Below are the substitution energy and maximum gap near the Fermi level of 8 point defects in crystals that contain selenium. All values were calculated at the PBEsol level with SIESTA.

```
crystal    crystal structure                             defect  substitution energy (eV)  max. gap near the Fermi level (eV)
Mg4Te3Se               P-4m2         As-doped, cell of 32 atoms                      2.67                               1.785
Ge3SnSe8                 P-4         Si-doped, cell of 24 atoms                     -0.65                               1.427
K3SbSe4                  R3c         Cl-doped, cell of 32 atoms                     -1.26                               0.837
TaCu3Se4               P-43m          S-doped, cell of 32 atoms                     -0.45                               1.625
GaSe                       –  Pb-doped, sheet, cell of 36 atoms                      1.70                               1.075
Na3CaYSe4              P-43m         La-doped, cell of 36 atoms                     -0.32                               2.545
Sr3CaSe4               Pm-3m         Ba-doped, cell of 32 atoms                      0.24                               2.250
AlCuGeSe4                I-4         Zn-doped, cell of 35 atoms                      1.43                               1.012
```

The largest maximum gap near the Fermi level in the table belongs to La-doped Na3CaYSe4 (2.545 eV), and the smallest to Cl-doped K3SbSe4 (0.837 eV). Within this table, knowing the maximum gap near the Fermi level of a crystal tells one little about its substitution energy. These are neutral defects. Their energies correspond to atoms being exchanged with the pure elements.